We calculate the density, bulk modulus and shear modulus of 9 crystals of space group Cc. We use PET-OMat-S+D3(BJ) and run the calculations in UPET 0.3.1. The table below shows the results. The mean atomic mass is not a calculated result. It follows from the formula alone.

| crystal | density (g/cm³) | bulk modulus (GPa) | mean atomic mass (u) | shear modulus (GPa) |
|---|---|---|---|---|
| Ga4BiSb3 | 5.97 | 47 | 106.64 | 25.4 |
| Cs3La3Si2Br4 | 4.14 | 19 | 99.27 | 7.2 |
| Cs3La3Si2Cl4 | 3.77 | 20 | 84.45 | 7.3 |
| In3AsP2 | 5.02 | 61 | 80.22 | 28.7 |
| Cd4SnS6 | 4.71 | 37 | 69.16 | 18.0 |
| Al2GaAs3 | 4.22 | 71 | 58.08 | 39.7 |
| GaInS3 | 3.94 | 31 | 56.14 | 18.9 |
| SiGe5P8 | 3.66 | 48 | 45.64 | 26.9 |
| MgInSiN3 | 4.80 | 156 | 34.87 | 85.7 |

As a rule, a higher bulk modulus comes with a higher shear modulus. The rule is a tendency, not a law. An exception is Cd4SnS6 against GaInS3. Its bulk modulus is higher (37 GPa against 31 GPa), yet its shear modulus is lower (18.0 GPa against 18.9 GPa).

The shear modulus of MgInSiN3 is 85.7 GPa. This is the highest value here. The lowest value belongs to Cs3La3Si2Br4, at 7.2 GPa. Group the crystals. Those that contain indium (3 of them) average 44.4 GPa in shear modulus. The remaining ones average 20.8 GPa.